Summary of minimum optical phonon frequency and bulk modulus across crystals that contain cobalt

The table lists minimum optical phonon frequency and bulk modulus for 8 crystals that contain cobalt, calculated with PET-OMat-S in UPET 0.3.1.

| crystal | structure | min. optical phonon at Γ (cm⁻¹) | bulk modulus (GPa) |
|---|---|---|---|
| Mn2CoNi | Pmmm | 176.2 | 172.8 |
| CoRhRu | I4mm | 149.3 | 216.1 |
| Fe3Co5 | Pmm2 | 142.6 | 278.4 |
| FeCoNi2 | Pmmm | 138.4 | 188.1 |
| Mg2CoAg | P4/mmm | 114.0 | 75.0 |
| MnFe2CoNi8 | Pmm2 | 111.2 | 170.1 |
| AlCo3SnS2 | R-3m | 92.2 | 112.5 |
| Co3PtSi8 | Pmmm | 85.2 | 159.8 |

The bulk modulus ranges from 75.0 GPa for Mg2CoAg to 278.4 GPa for Fe3Co5. The bulk modulus and the minimum optical phonon frequency tend to rise together, with some exceptions. Not every pair follows this. For Fe3Co5 the bulk modulus is 278.4 GPa, for Mn2CoNi it is 172.8 GPa, yet the minimum optical phonon frequency of Fe3Co5, at 142.6 cm⁻¹, is lower than the 176.2 cm⁻¹ of Mn2CoNi.